For 15 crystals that contain titanium, the transverse speed of sound and bulk modulus listed in the table are results of calculations carried out with LAMMPS at the EAM level.

```
crystal,structure,transverse speed of sound (km/s),bulk modulus (GPa)
Ti2Al3Cu,Cm,2.835,76
TiW6,C2/m,2.811,259
TiCu4Pt,F-43m,2.484,166
TiAlCu,Imma,2.437,91
Ti2NiCu,P4/nmm,2.428,114
Ti2CoCu,P4/nmm,2.368,117
TiTaFe2,Heusler,2.342,167
Ti4Al7Pt,Pmmm,2.295,71
Ti7CoCu8,Pmm2,2.182,106
TiTa,Cmmm,2.144,138
TiAg3,Imm2,1.929,110
TiTaCo,P3m1,1.720,143
TiAu4Pt4,Cm,1.269,189
TiAu8,I4/mmm,1.228,156
TiAu7Pt,Imm2,1.221,154
```

No consistent connection between the bulk modulus and the transverse speed of sound emerges from these data. Ti4Al7Pt has the lowest bulk modulus in the table, 71 GPa, whereas that of TiW6, 259 GPa, is the highest. For the 3 crystals that contain aluminium, the mean bulk modulus comes to 79 GPa, and for the remaining crystals to 152 GPa.